Here we collect the formation energy, volume per atom and lattice parameter c of 7 crystals of space group Aem2. The values come from calculations with PBE, run in SIESTA. The mean atomic mass comes from the chemical formula, not from the calculations.

| crystal | mean atomic mass (u) | formation energy (eV/atom) | volume per atom (Å³) | c (Å) |
|---|---|---|---|---|
| LiGaTeS | 59.08 | −0.783 | 25.91 | 11.39 |
| ZnIn2Se4 | 87.27 | −0.606 | 28.56 | 11.76 |
| InAgS2 | 71.70 | −0.425 | 25.90 | 11.70 |
| Mo2Si3Ge | 58.13 | −0.366 | 14.13 | 8.00 |
| Ti2Si3Ge | 42.10 | −0.324 | 14.96 | 8.45 |
| GaInP2 | 61.62 | −0.315 | 23.97 | 11.50 |
| W2Si3Ge | 87.43 | −0.192 | 14.21 | 7.99 |

ZnIn2Se4 has the largest lattice parameter c in the table, 11.76 Å. W2Si3Ge has the smallest, 7.99 Å. The volume per atom tends to follow the lattice parameter c. When the lattice parameter c is larger, the volume per atom is mostly larger. An exception is InAgS2. Its lattice parameter c of 11.70 Å is larger than the 11.39 Å of LiGaTeS. Its volume per atom of 25.90 Å³ is smaller than the 25.91 Å³ of LiGaTeS. Crystals that contain germanium number 3. On average their lattice parameter c is 8.15 Å, against 11.59 Å for the others.